Using Quantum ESPRESSO, the density, formation energy and mean nearest-neighbour distance of 12 crystals of space group Pm that contain oxygen were calculated with PBEsol. The results are tabulated below. Values of mean atomic mass are taken from the formula and were not calculated.

```
crystal        density (g/cm³)  formation energy (eV/atom)  mean nearest-neighbour distance (Å)  mean atomic mass (u)
Ba2Sc4ZrHfO12             6.09                      −3.396                                2.123                  45.8
BaSrTi2O6                 5.63                      −3.251                                2.063                  41.7
LaYScBiO6                 6.35                      −2.829                                2.134                  57.8
HfTi2GeO8                 3.81                      −2.801                                1.842                  39.6
LaScAlBiO6                6.53                      −2.731                                1.999                  51.6
Ti2NbWO8                  6.37                      −2.696                                1.952                  41.7
LaYH2O4                   5.12                      −2.686                                1.643                  36.7
TiNb2WO8                  6.75                      −2.561                                1.978                  45.5
CsRb3As4O8                4.17                      −1.512                                2.045                  51.1
CdGeH2O4                  5.86                      −1.343                                1.401                  31.4
KInH2O2                   4.15                      −1.110                                1.467                  31.3
ZnHgSeSO8                 5.59                      −1.020                                1.672                  42.1
```

At the top of the range in mean nearest-neighbour distance stands LaYScBiO6 with 2.134 Å. At the bottom stands CdGeH2O4 with 1.401 Å. In general, the mean atomic mass is higher where the mean nearest-neighbour distance is larger. Not all crystals follow this pattern. For BaSrTi2O6, the mean nearest-neighbour distance is 2.063 Å and thus larger than the 1.978 Å of TiNb2WO8, while the mean atomic mass of BaSrTi2O6 (41.7 u) is lower than that of TiNb2WO8 (45.5 u). A similar mean nearest-neighbour distance, 2.123 Å for Ba2Sc4ZrHfO12 and 2.134 Å for LaYScBiO6, is accompanied by a clearly different mean atomic mass: 45.8 u and 57.8 u respectively.